## Table of lattice parameter c, Fermi velocity, density and mean nearest-neighbour distance for crystals of the CdI2 type

We calculated the lattice parameter c, Fermi velocity, density and mean nearest-neighbour distance of 10 crystals of the CdI2 type with rVV10, using the unnamed plane-wave code. The results are listed below.

| crystal | c (Å) | mean Fermi velocity (×10⁵ m/s) | density (g/cm³) | mean nearest-neighbour distance (Å) |
|---|---|---|---|---|
| TiTe2 | 6.621 | 3.692 | 6.0 | 2.8007 |
| WTe2 | 7.194 | 3.507 | 9.1 | 2.7801 |
| MoTe2 | 7.175 | 3.108 | 7.3 | 2.7797 |
| CrTe2 | 6.164 | 5.113 | 6.4 | 2.7234 |
| RhTe2 | 5.554 | 5.611 | 7.8 | 2.7005 |
| NbS2 | 5.917 | 4.192 | 4.4 | 2.5052 |
| TaS2 | 5.951 | 4.898 | 6.8 | 2.4983 |
| Al2Ni | 6.117 | 5.731 | 4.5 | 2.4866 |
| Se2C | 6.118 | 5.271 | 5.4 | 2.3037 |
| NiS2 | 4.794 | 3.849 | 4.2 | 2.2946 |

The lattice parameter c and the mean nearest-neighbour distance tend to rise together: a larger lattice parameter c usually comes with a larger mean nearest-neighbour distance. The tendency does not hold for Se2C and RhTe2. Although Se2C has a larger lattice parameter c (6.118 Å against 5.554 Å), its mean nearest-neighbour distance of 2.3037 Å is smaller than the 2.7005 Å of RhTe2. Al2Ni is another exception: it has the larger lattice parameter c (6.117 Å against 5.917 Å for NbS2), yet its mean nearest-neighbour distance is smaller (2.4866 Å against 2.5052 Å). The mean nearest-neighbour distance is largest for TiTe2, at 2.8007 Å, and smallest for NiS2, at 2.2946 Å.